### Calculated volume per atom and formation energy: crystals that contain gallium

Here we have 13 crystals that contain gallium, and for each one the table lists the volume per atom and formation energy, all calculated with MACE-MPA-0 in MACE 0.3.16.

| crystal | structure | volume per atom (Å³) | formation energy (eV/atom) |
|---|---|---|---|
| Al3Ga4InO12 | R3 | 9.872 | −2.3603 |
| TbGaAs | P-6m2 | 21.186 | −0.6852 |
| GaIn3SbAs2P | Pm | 28.745 | −0.2168 |
| YAl4GaN6 | C2 | 9.802 | −0.9998 |
| LuGa2InO6 | R3 | 11.658 | −2.3250 |
| Ga3InBi4 | Cm | 34.150 | 0.0206 |
| AlGaB2O6 | R-3 | 8.599 | −2.5747 |
| Zn3Al2GaIn3O12 | Cm | 11.818 | −2.0561 |
| GaPt | P2_13 | 15.214 | −0.6563 |
| RbGaSiO4 | P6_3 | 16.197 | −2.4959 |
| GaTlTeSe | Fmmm | 30.701 | −0.4812 |
| Sc2AlGaSb4 | P3m1 | 32.928 | −0.2478 |
| AlGa2BP4 | Cm | 18.456 | −0.2943 |

As a rough rule in this table, a higher formation energy goes along with a larger volume per atom, with some exceptions. One exception is YAl4GaN6 against RbGaSiO4: YAl4GaN6 has the higher formation energy (−0.9998 eV/atom against −2.4959 eV/atom), yet its volume per atom is smaller, 9.802 Å³ against 16.197 Å³. If we look down the formation energy column, Ga3InBi4 has the highest formation energy, 0.0206 eV/atom, while AlGaB2O6 has the lowest formation energy, −2.5747 eV/atom. These are calculations, so they do not show whether every crystal here can be made. A few exist only on paper.